The density and volume per atom of crystals that contain cadmium from calculation

For 8 crystals that contain cadmium, the table gives the density and volume per atom as calculated with PBE in SIESTA 5.4.2. The mean atomic mass is not computed but derived from the chemical formula.

| crystal | mean atomic mass (u) | density (g/cm³) | volume per atom (Å³) |
|---|---|---|---|
| Zn2Cd2SeS3 (Pmm2) | 66.3 | 4.562 | 24.146 |
| CaCdPb (P-62m) | 119.9 | 6.940 | 28.689 |
| LiCd (P4/mmm) | 59.7 | 5.463 | 18.139 |
| Ca2Cd2SO3 (P4/mmm) | 48.1 | 4.952 | 16.138 |
| RbCd4As3 (P4/mmm) | 95.0 | 5.666 | 27.837 |
| CdSn2Te3 (P-3m1) | 122.1 | 6.346 | 31.951 |
| CdBi2 (I4_122) | 176.8 | 8.107 | 36.213 |
| Rb2HfCdTe4 (P-6m2) | 121.5 | 4.710 | 42.845 |

The volume per atom is largest for Rb2HfCdTe4 (42.845 Å³) and smallest for Ca2Cd2SO3 (16.138 Å³). In general, the mean atomic mass is higher for crystals whose volume per atom is larger. Against this tendency, Rb2HfCdTe4 has a larger volume per atom than CdSn2Te3 (42.845 Å³ and 31.951 Å³) and still a lower mean atomic mass (121.5 u and 122.1 u).